This table collects calculated band gap and volume per atom for 13 crystals that contain zirconium. The method throughout is BLYP, and the program is SIESTA.

```
crystal    structure  band gap (eV)  volume per atom (Å³)
ZrAlW2C4        C2/m            0.0                 11.30
ZrNbW2C4        C2/m            0.0                 11.74
ZrHf3O8         Amm2            4.2                 11.84
Zr4HfNbN6         Cm            0.0                 12.32
ZrHfO4        P2_1/c            3.5                 13.28
ZrRuC          P-62m            0.0                 13.38
ZrO            P-62m            0.0                 13.59
CaZrO3        I4/mcm            3.6                 13.87
Sr2ZrNbO6     P4/mmm            0.0                 14.44
Ba2ZrTiO6      Fm-3m            2.2                 14.52
Ba2ZrSnO6      Fm-3m            2.9                 15.60
ZrHfSi2S2       Imma            0.0                 17.95
Zr2InAu2      P4/mbm            0.0                 21.89
```

Of the crystals listed, Zr2InAu2 has the largest volume per atom, at 21.89 Å³, and ZrAlW2C4 has the smallest volume per atom, at 11.30 Å³. No clear connection between the volume per atom and the band gap can be seen in these data. The 3 crystals that contain carbon have a mean volume per atom of 12.14 Å³. For the others the mean is 14.93 Å³. Although the volume per atom of Sr2ZrNbO6 (14.44 Å³) is close to that of Ba2ZrTiO6 (14.52 Å³), their band gaps are well apart, at 0.0 eV and 2.2 eV.